The table below holds 10 crystals of space group P3m1 that contain selenium. Its columns give the band gaps. The values come from calculations with PBE in VASP 6.6.1. Before these calculations, all structures had been relaxed with PBEsol. Mean atomic mass needs no calculation of the crystal. The formula fixes it.

```
crystal,mean atomic mass (u),band gap (eV)
Ge4TeSe4S3,69.2,0.00
ZnPbSe2,107.6,0.56
Sn4TeSe4S3,84.5,0.53
MgPbSe2,97.4,0.99
MnCdSe2,81.3,0.23
Ga2Ag2Te2SeS,90.2,0.00
Ge2SnSe3,83.5,0.20
Hg8SeS7,119.3,0.00
Ge3TeSeS,76.1,0.00
Pt4TeSe4S3,110.0,0.00
```

Split the table into two groups. The 6 crystals that contain sulfur average 0.09 eV in band gap. The rest average 0.49 eV. The mean atomic mass and the band gap show no clear relation in this table.